## Surface energy and mean nearest-neighbour distance of films with (001) faces

For this table we took 11 films with (001) faces and ran PET-OMat-S calculations in UPET to get their surface energy and mean nearest-neighbour distance.

| crystal | crystal structure | film | surface energy (J/m²) | mean nearest-neighbour distance (Å) |
|---|---|---|---|---|
| Fe(001) | fcc | 3.4 Å | 2.4 | 2.44 |
| Fe2Ni3(001) | Immm | 12.7 Å | 2.5 | 2.46 |
| Zn2Ni3Sn2(001) | C2/m | 14.1 Å | 1.1 | 2.49 |
| Ni3Pt2(001) | C2/m | 4.1 Å | 2.1 | 2.50 |
| HfPdSi(001) | Pnma | 15.2 Å | 2.1 | 2.57 |
| Pt2Mo(001) | Immm | 16.5 Å | 2.1 | 2.74 |
| Ag2Te(001) | P2_1/c | 3.9 Å | 0.2 | 2.75 |
| Al5Ag(001) | P2/m | 6.9 Å | 0.7 | 2.85 |
| SnSe(001) | rock salt | 9.0 Å | 0.2 | 2.93 |
| LaSb(001) | rock salt | 9.8 Å | 0.5 | 3.23 |
| In(001) | I4/mmm | 13.6 Å | 0.4 | 3.33 |

There was a rough trend the other way round: a higher surface energy tended to come with a smaller mean nearest-neighbour distance. An exception we marked was LaSb(001). Its surface energy of 0.5 J/m² was higher than the 0.2 J/m² of Ag2Te(001), but its mean nearest-neighbour distance of 3.23 Å came out larger than the 2.75 Å of Ag2Te(001). We grouped together the 3 crystals that contain nickel. Their surface energy averaged 1.9 J/m², while the other crystals averaged 1.1 J/m².